Formation energy and minimum optical phonon frequency for a set of crystals of space group P3m1

The following table gives calculated values of formation energy and minimum optical phonon frequency for 8 crystals of space group P3m1. All values were obtained with PET-OMat-S in UPET.

<table>
<tr><th>crystal</th><th>formation energy (eV/atom)</th><th>min. optical phonon at Γ (cm⁻¹)</th></tr>
<tr><td>LaYS3</td><td>-2.070</td><td>76</td></tr>
<tr><td>NaLiS2</td><td>-0.864</td><td>-50</td></tr>
<tr><td>Ca3SiS</td><td>-0.801</td><td>67</td></tr>
<tr><td>Al4InPN6</td><td>-0.734</td><td>-240</td></tr>
<tr><td>BaGaGeH</td><td>-0.489</td><td>101</td></tr>
<tr><td>AuGe2SbTe5</td><td>-0.066</td><td>-53</td></tr>
<tr><td>Ge7Sn</td><td>0.031</td><td>37</td></tr>
<tr><td>GaBSbP3</td><td>0.095</td><td>46</td></tr>
</table>

Comparing the formation energy with the minimum optical phonon frequency across the table reveals no consistent pattern. The formation energy ranges from -2.070 eV/atom for LaYS3 to 0.095 eV/atom for GaBSbP3. A mean formation energy of -1.245 eV/atom is found for the 3 crystals that contain sulfur, as against -0.233 eV/atom for the rest of the table.

Where the table lists a negative phonon frequency, the frequency is in fact imaginary, and the structure cannot be regarded as stable in this form.